## Point defects in crystals that contain phosphorus, with calculated density of states near the Fermi level and defect formation energy

This page collects calculated values of density of states near the Fermi level and defect formation energy for 9 point defects in crystals that contain phosphorus. All calculations were carried out in CP2K with PBE.

| crystal | crystal structure | defect | DOS within 0.4 eV of the Fermi level (states/eV per atom) | defect formation energy (eV) |
|---|---|---|---|---|
| Cr2WP3 | P-6m2 | P vacancy (next to 6 Cr), cell of 23 atoms | 0.76 | 2.9 |
| TaNb3P4 | Pm | Nb vacancy (site 2 of 3), cell of 31 atoms | 0.57 | 2.3 |
| WP | Pnma | W vacancy, cell of 31 atoms | 0.47 | 0.2 |
| Nb4AsP3 | C2 | As vacancy, cell of 31 atoms | 0.42 | 3.5 |
| Hf2Si2PI | P4mm | P vacancy, cell of 23 atoms | 0.36 | 2.2 |
| Nb2AsP | Cm | As-on-P antisite (site 1 of 3), cell of 36 atoms | 0.30 | 0.8 |
| Ta2AsP | Imm2 | Li interstitial, cell of 37 atoms | 0.21 | 1.2 |
| Al6PN5 | P3m1 | Li interstitial, cell of 37 atoms | 0.13 | 1.5 |
| Sc5PN4 | R-3m | Sc vacancy (site 2 of 3), cell of 29 atoms | 0.10 | 6.0 |

Among the crystals listed, the Sc vacancy in Sc5PN4 has the highest defect formation energy, at 6.0 eV, while the W vacancy in WP has the lowest, at 0.2 eV. Within this table, knowing the density of states near the Fermi level of a crystal gives little indication of its defect formation energy.

The energies listed are those of neutral defects, taking the pure elements as the source and sink of the exchanged atoms.